Calculations with LDA in GPAW supply the density and elastic constant C12 of the 6 crystals that contain copper gathered in the following table.

```
crystal            density (g/cm³)  C12 (GPa)
InCuO2 (R-3m)                 6.62       87.0
Li2CuBi (Heusler)             7.54       54.9
Ga2CuIr (Heusler)            12.34      199.4
Cu3PSe4 (P-43m)               5.68       70.9
CuIr (P4/mmm)                16.88      226.1
Al2CuRh (P4/mmm)              7.17      139.6
```

A higher density is, for the most part, accompanied by a higher elastic constant C12. An exception appears with Li2CuBi and InCuO2. Although Li2CuBi has the higher density (7.54 g/cm³ against 6.62 g/cm³), its elastic constant C12 of 54.9 GPa is lower than the 87.0 GPa of InCuO2. Between Li2CuBi and CuIr lies the full spread in elastic constant C12, from 54.9 GPa to 226.1 GPa.